Here are 10 crystals of two elements, and for each one we've got the minimum optical phonon frequency, maximum zone-centre phonon frequency without LO shift, density and volume per atom, computed with RPBE using SIESTA.

| crystal | structure | min. optical phonon at Γ (cm⁻¹) | max. phonon at Γ, no LO shift (cm⁻¹) | density (g/cm³) | volume per atom (Å³) |
|---|---|---|---|---|---|
| Na2O | Pn-3m | 15.21 | 399.4 | 1.54 | 22.3 |
| Ag2O | Pn-3m | 56.26 | 490.2 | 6.55 | 19.6 |
| Al2Pt | antifluorite | 221.30 | 280.8 | 7.66 | 18.0 |
| LiAu | NiAs type | 76.85 | 332.8 | 8.86 | 19.1 |
| LaAl4 | I4/mmm | 105.09 | 366.6 | 3.80 | 21.6 |
| CoGe | P2_13 | 115.52 | 286.4 | 8.52 | 12.8 |
| SrAl4 | I4/mmm | 57.55 | 357.1 | 2.86 | 22.7 |
| Pt3W | I4/mmm | 90.95 | 169.7 | 20.34 | 15.7 |
| Si3Sn | P-3m1 | 47.91 | 463.5 | 3.42 | 24.6 |
| Hg2O | Pn-3m | -414.28 | 356.3 | 9.91 | 23.3 |

The range of volume per atom runs from 12.8 Å³ for CoGe up to 24.6 Å³ for Si3Sn. Crystals with a higher minimum optical phonon frequency mostly have a smaller volume per atom. It doesn't hold for LaAl4 compared with LiAu. Its minimum optical phonon frequency is higher (105.09 cm⁻¹ against 76.85 cm⁻¹), yet its volume per atom, at 21.6 Å³, is larger than that of LiAu, at 19.1 Å³. RPBE usually gives volumes slightly larger than measured, so its densities come out slightly too low. Keep in mind what a negative entry means here. It is an imaginary phonon frequency, and it signals that the crystal is not stable in the form we computed.